**Results for crystals that contain titanium: density, shear modulus and Poisson's ratio**

Using SevenNet with SevenNet-0+D3(BJ), we obtained the density, shear modulus and Poisson's ratio of 9 crystals that contain titanium, listed in the table below.

```
crystal      structure  density (g/cm³)  shear modulus (GPa)  Poisson's ratio
HfTi2SiO8         C2/m              5.8                  108           0.2870
Sr4ZrTi3O12      Im-3m              5.1                   99           0.2593
NaTi2BiO6        Fm-3m              6.1                   85           0.2985
Ti2BrN2F          Pmm2              4.2                   31           0.2667
SrTi2PbO6        Fm-3m              6.7                   96           0.2667
HfTiSe4           P2_1              7.1                   23           0.3272
BaSrHfTiO6        Pmmm              6.8                   99           0.2580
Ti2SiGeO8         Imm2              4.7                  115           0.2914
MgZrTiO5        Cmc2_1              4.0                   57           0.3315
```

The density and the Poisson's ratio show no clear relation in this table. The density is highest for HfTiSe4 at 7.1 g/cm³ and lowest for MgZrTiO5 at 4.0 g/cm³.